The table lists the shortest interatomic distance and volume per atom of 11 crystals that contain ruthenium. All values were calculated with PBEsol in the unnamed plane-wave code.

| crystal | structure | shortest distance (Å) | volume per atom (Å³) |
|---|---|---|---|
| RuB2 | Pmmn | 1.81 | 8.8 |
| Ru2AlC | P6_3/mmc | 2.09 | 11.8 |
| Ca2RuO4 | Cmce | 1.91 | 12.2 |
| RuSi | P2_13 | 2.38 | 12.9 |
| RuP | Pnma | 2.34 | 13.2 |
| Al2Ru | Fddd | 2.57 | 13.7 |
| RuP2 | Pnnm | 2.24 | 14.3 |
| ZrRuP | Pnma | 2.39 | 15.0 |
| TaRu | P4/mmm | 2.73 | 15.5 |
| RuS2 | CdCl2 type | 2.35 | 15.9 |
| In3Ru | P4_2/mnm | 2.65 | 22.1 |

At the top of the range in volume per atom stands In3Ru, with 22.1 Å³. At the bottom stands RuB2, with 8.8 Å³. The table shows a link between the two properties. A larger shortest interatomic distance mostly comes with a larger volume per atom. RuSi does not fit the pattern when set beside RuP2. Its shortest interatomic distance is larger (2.38 Å against 2.24 Å). Its volume per atom is smaller (12.9 Å³ against 14.3 Å³). The same holds for Al2Ru and RuS2. The shortest interatomic distance of Al2Ru is 2.57 Å, and that of RuS2 is 2.35 Å. So Al2Ru has the larger shortest interatomic distance. But the volume per atom of Al2Ru is smaller, with 13.7 Å³ against 15.9 Å³.